Distance to the site's neighbours and substitution energy of sodium-doped crystals

For 15 sodium-doped crystals the table gives distance to the site's neighbours and substitution energy, each value calculated at the MACE-MPA-0 level with MACE.

| crystal | crystal structure | defect | mean distance to neighbours (Å) | substitution energy (eV) |
|---|---|---|---|---|
| Mg4SiGeO8 | Ima2 | Na-doped, cell of 28 atoms | 2.23 | 3.5 |
| InGaZnO4 | R3m | Na-doped, cell of 49 atoms | 2.39 | 2.3 |
| Rb2KGaF6 | Fm-3m | Na-doped, cell of 40 atoms | 2.46 | 0.1 |
| KAuC2N2 | R-3 | Na-doped, cell of 36 atoms | 2.62 | 0.4 |
| LiGaSe2 | P-4m2 | Na-doped, cell of 32 atoms | 2.73 | 0.5 |
| RbH | rock salt | Na-doped, cell of 54 atoms | 2.75 | 0.4 |
| W | bcc | Na-doped, cell of 32 atoms | 2.80 | 4.0 |
| K2TaNbO6 | Fm-3m | Na-doped, cell of 30 atoms | 2.84 | 0.2 |
| Ta | bcc | Na-doped, cell of 32 atoms | 2.92 | 3.0 |
| Au | fcc | Na-doped, cell of 27 atoms | 2.94 | -0.7 |
| SnS2 | Fd-3m | Na-doped, cell of 24 atoms | 3.01 | 1.0 |
| Ca2Si | Pnma | Na-doped, cell of 24 atoms | 3.05 | 0.9 |
| CaLa2S4 | I-42d | Na-doped, cell of 28 atoms | 3.08 | 1.9 |
| CaPd5 | P6/mmm | Na-doped, +1.6% biaxial strain in the (0001) plane, cell of 36 atoms | 3.35 | 2.2 |
| In | bcc | Na-doped, cell of 32 atoms | 3.36 | -0.4 |

As far as this table goes, the substitution energy and the distance to the site's neighbours have no clear connection. The 3 crystals that contain potassium have a mean substitution energy of 0.2 eV, while the others average 1.6 eV. If you run down the column, Na-doped W has the highest substitution energy at 4.0 eV, and Na-doped Au has the lowest at -0.7 eV. We treat the defects as neutral, and the energies refer to exchanging atoms with the pure elements.